The electron affinity, band gap and ionisation energy below were calculated for 7 films that contain nitrogen with r2SCAN+D3(BJ), using GPAW. Structures were relaxed beforehand with PBEsol.

| crystal | crystal structure | film | electron affinity (eV) | band gap (eV) | ionisation energy (eV) |
|---|---|---|---|---|---|
| AlGaInN3(100) | P2_1 | 9.8 Å | 3.83 | 1.79 | 5.616 |
| InN(110) | zinc blende | 7.1 Å | 4.65 | 0.82 | 5.469 |
| Si3N4(0001) | P6_3/m | 4.4 Å | 4.31 | 1.69 | 6.001 |
| Ga3InN4(010) | Cm | 8.2 Å | 4.27 | 1.55 | 5.816 |
| InAlN2(110) | I-42d | 10.0 Å | 4.13 | 1.39 | 5.512 |
| GaInAsN(11-20) | P3m1 | 5.4 Å | 4.57 | 0.35 | 4.925 |
| Li3N(11-20) | P6/mmm | 12.6 Å | 2.68 | 1.01 | 3.691 |

A larger band gap tends to go with a higher ionisation energy. Against this tendency, the band gap of AlGaInN3(100) exceeds that of Si3N4(0001) (1.79 eV against 1.69 eV), while its ionisation energy is lower: 5.616 eV against 6.001 eV. The largest band gap belongs to AlGaInN3(100) (1.79 eV), the smallest to GaInAsN(11-20) (0.35 eV).